Lattice parameter c, lattice parameter b and volume per atom for a set of crystals of space group P1 that contain sulfur

The table below lists the lattice parameter c, lattice parameter b and volume per atom of 7 crystals of space group P1 that contain sulfur, calculated with rev-vdW-DF2 in CP2K 2026.2.

| crystal | c (Å) | b (Å) | volume per atom (Å³) |
|---|---|---|---|
| In4TeSeS4 | 7.205 | 6.92 | 25.20 |
| ZnCu2SnTeSe2S | 7.089 | 5.81 | 24.49 |
| ZnCu2SnSe3S | 6.967 | 5.70 | 23.15 |
| ZnCu2SnSe2S2 | 6.867 | 5.62 | 22.18 |
| ZnCdAsPS6 | 6.865 | 6.18 | 21.72 |
| ZnCu2SnSeS3 | 6.783 | 5.54 | 21.31 |
| Nb3Se2S4 | 6.489 | 5.85 | 20.52 |

The order of the crystals by lattice parameter c matches their order by volume per atom in every position.